For 16 crystals of three elements, the effective electron mass and band gap were calculated with r2SCAN+D4. The calculations were done in VASP 6.6.1. The table shows the results. These calculations start from structures that had already been relaxed with r2SCAN. The calculations did not produce the mean atomic mass. It was worked out from the formula.

| crystal | electron mass (mₑ) | mean atomic mass (u) | band gap (eV) |
|---|---|---|---|
| Ba2Bi2O5 (P2_1/c) | 0.59 | 85.8 | 2.30 |
| SrBeO2 (Cmcm) | 0.53 | 32.2 | 4.14 |
| MgSO4 (Cmcm) | 0.51 | 20.1 | 6.60 |
| CdSO4 (Cmcm) | 0.44 | 34.7 | 4.00 |
| Al2SiO5 (P-1) | 0.42 | 20.3 | 6.64 |
| SrMgO2 (Pnma) | 0.38 | 36.0 | 4.37 |
| SrHgO2 (Pnma) | 0.38 | 80.1 | 0.79 |
| BaCu2O2 (I4_1/amd) | 0.37 | 59.3 | 1.65 |
| SrZnO2 (Pnma) | 0.34 | 46.2 | 2.78 |
| Al3SbAs2 (Cm) | 0.32 | 58.8 | 1.33 |
| Zn5Cd3S8 (P3m1) | 0.21 | 57.5 | 1.70 |
| Mg7HgTe8 (Pm) | 0.20 | 87.0 | 1.74 |
| MgZnSe2 (R3m) | 0.16 | 61.9 | 2.24 |
| Cd3HgS4 (Cm) | 0.12 | 83.3 | 1.06 |
| AlIn3N4 (Pm) | 0.11 | 53.4 | 0.74 |
| Cd5Te3Se2 (Cm) | 0.09 | 110.3 | 0.96 |

The columns for band gap and effective electron mass show a trend. The effective electron mass mostly increases as the band gap increases. The trend does not hold for MgZnSe2 and SrHgO2. MgZnSe2 has a band gap of 2.24 eV, while SrHgO2 has 0.79 eV. However, MgZnSe2 has an effective electron mass of 0.16 mₑ, which is smaller than the 0.38 mₑ of SrHgO2. The effective electron mass ranges from 0.09 mₑ for Cd5Te3Se2 to 0.59 mₑ for Ba2Bi2O5.